Point defects in crystals that contain nickel: maximum atomic spin moment and density of states near the Fermi level

For 10 point defects in crystals that contain nickel, the maximum atomic spin moment and density of states near the Fermi level were calculated with r2SCAN using VASP 6.6.1, and the results are collected below. Before these calculations, all structures had been relaxed with PBEsol.

```
crystal     crystal structure                        defect  max. spin moment of an atom (μB)  DOS within 0.4 eV of the Fermi level (states/eV per atom)
CoNi                  WC type    Ir-doped, cell of 36 atoms                              1.89                                                        1.0
Ni                        fcc                      12.5% Mn                              3.54                                                        0.9
NiCu                  WC type                      12.5% Co                              1.97                                                        0.9
NiMoSi           half-Heusler                        25% Ga                              1.38                                                        0.6
FeNi3              Cu3Au type                        25% Ti                              3.21                                                        0.6
DyNiSb           half-Heusler                        25% Hf                              4.69                                                        0.5
Al3NiPtRh                P4mm                      16.7% Fe                              3.21                                                        0.4
Al4CoNiRh2             P4/mmm  Al vacancy, cell of 31 atoms                              0.64                                                        0.3
MnNiSb           half-Heusler  Sb vacancy, cell of 23 atoms                              4.00                                                        0.3
CaNi4O8                  R-3m    Au-doped, cell of 26 atoms                              1.65                                                        0.2
```

Knowing the density of states near the Fermi level of a crystal in this table tells you little about its maximum atomic spin moment. Looking at the maximum atomic spin moment, the Al vacancy in Al4CoNiRh2 is at the low end of the table with 0.64 μB and DyNiSb with 25% Hf at the high end with 4.69 μB.